# Crystals of space group I4/mmm that contain molybdenum, with calculated mean nearest-neighbour distance and density

This table holds calculated mean nearest-neighbour distance and density for 12 crystals of space group I4/mmm that contain molybdenum. The method was r2SCAN, and the unnamed program. The column for mean atomic mass is obtained from the formula of each crystal and not from the calculations.

| crystal | mean nearest-neighbour distance (Å) | mean atomic mass (u) | density (g/cm³) |
|---|---|---|---|
| Pt2Mo | 2.7376 | 162.0 | 17.39 |
| W3Mo2 | 2.7358 | 148.7 | 15.63 |
| Ta2Mo | 2.7684 | 152.6 | 14.82 |
| HfMo3N4 | 2.1667 | 65.3 | 10.34 |
| TiMo8 | 2.7096 | 90.6 | 9.62 |
| Nb2Mo3 | 2.7489 | 94.7 | 9.55 |
| Mo2Pb3O7 | 2.1347 | 77.1 | 9.30 |
| VMo2 | 2.6711 | 80.9 | 9.10 |
| Al2Mo | 2.6759 | 50.0 | 5.47 |
| TiAl2Mo | 2.7329 | 49.4 | 5.32 |
| Al4NiMo | 2.5604 | 43.8 | 4.25 |
| Al4CuMo | 2.5814 | 44.6 | 4.23 |

The mean nearest-neighbour distance ranges from 2.1347 Å for Mo2Pb3O7 to 2.7684 Å for Ta2Mo. The data show that a higher mean atomic mass is usually found alongside a larger mean nearest-neighbour distance. TiAl2Mo and Mo2Pb3O7 do not follow the tendency. The mean nearest-neighbour distance is 2.7329 Å for TiAl2Mo and 2.1347 Å for Mo2Pb3O7, so larger for TiAl2Mo, while the mean atomic mass of TiAl2Mo (49.4 u) is lower than that of Mo2Pb3O7 (77.1 u). A nearly equal mean nearest-neighbour distance (2.7358 Å for W3Mo2, 2.7329 Å for TiAl2Mo) does not bring an equal mean atomic mass here: the values are 148.7 u and 49.4 u.